## Crystals that contain nickel: density and maximum zone-centre phonon frequency without LO shift

Each row gives density and maximum zone-centre phonon frequency without LO shift for one of 12 crystals that contain nickel. The numbers were calculated with r2SCAN, using the unnamed plane-wave code.

| crystal | structure | density (g/cm³) | max. phonon at Γ, no LO shift (cm⁻¹) |
|---|---|---|---|
| NiRhRu2 | P3m1 | 11.67 | 273.6 |
| AlNiRu2 | F-43m | 9.23 | 302.4 |
| YNi2P2 | I4/mmm | 6.40 | 382.5 |
| Ni5Sn | R32 | 9.62 | 280.0 |
| InNi4Sn2Sb | I4/mmm | 8.31 | 198.5 |
| SrTaNiAs2 | I-4m2 | 7.66 | 249.8 |
| NiSn2 | P-3m1 | 8.09 | 197.5 |
| NiPtSi | half-Heusler | 10.86 | 276.5 |
| CoNiSi4 | P4/mmm | 5.03 | 437.6 |
| NiAuO2 | R-3m | 10.49 | 593.8 |
| NiPd3Si8 | Pm-3m | 5.46 | 375.5 |
| TaAl2Ni | Heusler | 8.47 | 308.4 |

In these crystals, density and maximum zone-centre phonon frequency without LO shift do not appear to be related in any clear way. The mean maximum zone-centre phonon frequency without LO shift is 225.3 cm⁻¹ for the 3 crystals that contain tin. It is 355.6 cm⁻¹ for all other entries.